### Single layers, calculated mean nearest-neighbour distance, minimum direct gap, effective hole mass and effective electron mass

For 8 single layers, the mean nearest-neighbour distance, minimum direct gap, effective hole mass and effective electron mass were calculated with PBEsol in VASP 6.6.1 and are given in the table.

\begin{tabular}{lrrrr}
\hline
crystal & mean nearest-neighbour distance (Å) & minimum direct gap (eV) & hole mass (mₑ) & electron mass (mₑ) \\
\hline
GaIn2Sb3S9 & 2.57 & 1.2 & 0.50 & 0.18 \\
Ga4TeSe2S & 2.44 & 1.4 & 0.20 & 0.20 \\
PbCl2 & 2.89 & 3.6 & 1.84 & 0.41 \\
GaBCO & 1.75 & 1.3 & 0.39 & 0.48 \\
Mo3Se2S4 & 2.42 & 1.7 & 0.62 & 0.50 \\
Ta2BiSbS4O4 & 2.18 & 2.1 & 0.35 & 0.51 \\
Rb2O & 2.73 & 0.8 & 3.07 & 0.54 \\
W3MoTe2Se6 & 2.55 & 1.4 & 0.52 & 0.57 \\
\hline
\end{tabular}

Where the effective hole mass is larger, the mean nearest-neighbour distance is mostly larger too. Compare GaBCO with Ga4TeSe2S: effective hole mass 0.39 mₑ against 0.20 mₑ, mean nearest-neighbour distance 1.75 Å against 2.44 Å. The effective hole mass of GaBCO is larger, yet its mean nearest-neighbour distance is smaller.